Calculated maximum zone-centre phonon frequency without LO shift, density, formation energy and minimum optical phonon frequency for crystals of space group P6_3mc

Below are maximum zone-centre phonon frequency without LO shift, density, formation energy and minimum optical phonon frequency of 11 crystals of space group P6_3mc. All values come from PBE calculations in VASP.

<table>
<tr><th>crystal</th><th>max. phonon at Γ, no LO shift (cm⁻¹)</th><th>density (g/cm³)</th><th>formation energy (eV/atom)</th><th>min. optical phonon at Γ (cm⁻¹)</th></tr>
<tr><td>NbGaC2</td><td>797.97</td><td>5.637</td><td>0.2984</td><td>72.62</td></tr>
<tr><td>NbTlC2</td><td>752.95</td><td>8.011</td><td>0.8193</td><td>30.13</td></tr>
<tr><td>MgBeSe2</td><td>533.54</td><td>3.616</td><td>-0.9234</td><td>40.25</td></tr>
<tr><td>SiGe3</td><td>379.14</td><td>4.477</td><td>0.0229</td><td>45.04</td></tr>
<tr><td>Zn2SeS</td><td>317.57</td><td>4.591</td><td>-0.7410</td><td>47.89</td></tr>
<tr><td>MgHgSe2</td><td>289.79</td><td>5.513</td><td>-0.7118</td><td>20.75</td></tr>
<tr><td>SrIn2SbP</td><td>231.13</td><td>5.032</td><td>-0.5054</td><td>27.51</td></tr>
<tr><td>MgIn2SbP</td><td>220.38</td><td>5.015</td><td>-0.1634</td><td>25.65</td></tr>
<tr><td>SrSnSe3</td><td>209.40</td><td>4.912</td><td>-0.8000</td><td>-77.97</td></tr>
<tr><td>CdPbSeS</td><td>208.77</td><td>6.024</td><td>-0.4944</td><td>11.62</td></tr>
<tr><td>K6ZnTe4</td><td>148.80</td><td>3.040</td><td>-0.9643</td><td>38.97</td></tr>
</table>

A higher density generally goes with a higher formation energy in this set. Against this tendency, MgHgSe2 has a higher density than SiGe3 (5.513 g/cm³ against 4.477 g/cm³) and still a lower formation energy (-0.7118 eV/atom against 0.0229 eV/atom). The density is highest for NbTlC2, at 8.011 g/cm³, and lowest for K6ZnTe4, at 3.040 g/cm³.

The phonon frequencies below include negative values for imaginary modes. These indicate that the structure is not stable in this form.